## Table of band gap, linear thermal expansion coefficient at 300 K, density and Grüneisen parameter for crystals of three elements

For 15 crystals of three elements I computed the band gap, linear thermal expansion coefficient at 300 K, density and Grüneisen parameter using r2SCAN as implemented in VASP 6.6.1. The values are collected below.

| crystal | structure | band gap (eV) | linear thermal expansion at 300 K (×10⁻⁶/K) | density (g/cm³) | Grüneisen parameter at 300 K |
|---|---|---|---|---|---|
| TiGa3N4 | Pm-3m | 0.00 | 11 | 6.713 | 2.265 |
| NiSiGe | half-Heusler | 0.00 | 11 | 6.228 | 1.774 |
| ScAlO3 | R3c | 5.23 | 5 | 4.076 | 0.987 |
| Co3NiSi4 | R3 | 0.00 | 9 | 6.784 | 1.889 |
| InBiTe2 | R-3m | 0.00 | 25 | 7.127 | 1.959 |
| VAlO4 | Cmcm | 3.48 | 5 | 3.648 | 0.746 |
| Al3As2N | Cmc2_1 | 1.98 | 4 | 3.853 | 0.669 |
| Ti3GaN4 | Pm-3m | 0.00 | 8 | 5.806 | 1.971 |
| AlGaNi2 | Heusler | 0.00 | 13 | 7.541 | 2.111 |
| AlGaCo2 | Heusler | 0.00 | 10 | 7.852 | 1.775 |
| GaInN2 | Cm | 0.81 | 4 | 6.567 | 0.790 |
| MgHgO2 | R-3m | 2.27 | 10 | 7.984 | 1.253 |
| Ga3AsP2 | Imm2 | 1.73 | 5 | 4.556 | 0.773 |
| ZrNiSi | Pnma | 0.00 | 8 | 6.634 | 1.688 |
| TiSi3O8 | Cmmm | 2.23 | 4 | 4.264 | 1.246 |

The largest Grüneisen parameter here belongs to TiGa3N4, at 2.265. At the other end is Al3As2N, with 0.669. As a rule, a larger Grüneisen parameter goes with a larger linear thermal expansion coefficient at 300 K in this table.

An exception I find is Ti3GaN4, whose Grüneisen parameter (1.971) is larger than that of NiSiGe (1.774) while its linear thermal expansion coefficient at 300 K (8 ×10⁻⁶/K) is smaller than that of NiSiGe (11 ×10⁻⁶/K). A further exception appears when I compare TiSi3O8 with VAlO4. TiSi3O8 has the larger Grüneisen parameter of the two, 1.246 against 0.746, yet the linear thermal expansion coefficient at 300 K of TiSi3O8 is smaller, with 4 ×10⁻⁶/K against 5 ×10⁻⁶/K for VAlO4. I note that InBiTe2 and Ti3GaN4 share nearly the same Grüneisen parameter (1.959, 1.971) but differ clearly in linear thermal expansion coefficient at 300 K (25 ×10⁻⁶/K, 8 ×10⁻⁶/K). For the 4 entries that contain nickel, the mean Grüneisen parameter comes to 1.865, compared with 1.312 for all others.